# Tabulated surface energy, work function and band gap for films with (11-20) faces that contain arsenic

For 8 films with (11-20) faces that contain arsenic, the surface energy, work function and band gap were calculated with PBE in the unnamed code, and the results are collected in the following table.

| crystal | crystal structure | film | surface energy (J/m²) | work function (eV) | band gap (eV) |
|---|---|---|---|---|---|
| NiAs(11-20) | NiAs type | 5.5 Å | 1.00 | 4.815 | 0.000 |
| AlBAs2(11-20) | R3m | 5.6 Å | 0.66 | 4.992 | 0.000 |
| TiMnSbAs(11-20) | P3m1 | 7.5 Å | 1.01 | 4.518 | 0.000 |
| Mg2Sn2As3(11-20) | R3m | 4.1 Å | 0.34 | 4.690 | 0.000 |
| SrPtAs(11-20) | P6_3/mmc | 10.7 Å | 0.84 | 3.701 | 0.000 |
| Ba2AuPtAs2(11-20) | P-6m2 | 8.9 Å | 0.65 | 3.367 | 0.000 |
| CoNiAs2(11-20) | P-3m1 | 5.4 Å | 1.13 | 4.862 | 0.000 |
| Al2AsP(11-20) | R-3m | 16.4 Å | 0.77 | 4.667 | 0.000 |

Among the crystals listed, CoNiAs2(11-20) has the highest surface energy, at 1.13 J/m², whereas the lowest surface energy, 0.34 J/m², belongs to Mg2Sn2As3(11-20). The values of the work function are scattered without apparent order when they are set against the surface energy. The crystals AlBAs2(11-20) and Ba2AuPtAs2(11-20) have nearly the same surface energy (0.66 J/m² and 0.65 J/m²), yet their work functions differ clearly (4.992 eV and 3.367 eV).